Films that contain fluorine and their minimum direct gap and ionisation energy

The minimum direct gap and ionisation energy shown here for 8 films that contain fluorine were not measured but calculated, with PBE as implemented in SIESTA 5.4.2.

| crystal | crystal structure | film | minimum direct gap (eV) | ionisation energy (eV) |
|---|---|---|---|---|
| Cs2ScInF6(110) | Fm-3m | 13.4 Å | 4.046 | 5.3 |
| PbF2(111) | fluorite | 3.5 Å | 4.215 | 6.7 |
| CdF2(111) | fluorite | 19.0 Å | 3.323 | 8.0 |
| LaTaN2F2(110) | Cmc2_1 | 3.7 Å | 2.846 | 5.2 |
| LiAlF4(110) | – | 9 Å, F at the surface | 6.563 | 9.5 |
| Na3Ag2F5(010) | Immm | 9.7 Å | 1.566 | 4.8 |
| Li3Al3Cl2F10(110) | – | 9 Å, Cl at the surface | 5.245 | 8.0 |
| CaF2(111) | fluorite | 6.2 Å | 7.245 | 7.6 |

A tendency was apparent for the minimum direct gap to be larger in crystals whose ionisation energy was higher. A comparison of CdF2(111) and PbF2(111) gave a contrary result: CdF2(111) had a higher ionisation energy (8.0 eV, against 6.7 eV for PbF2(111)), but its minimum direct gap was smaller (3.323 eV, against 4.215 eV). Among these crystals, Na3Ag2F5(010) had the lowest ionisation energy (4.8 eV) and LiAlF4(110) the highest (9.5 eV).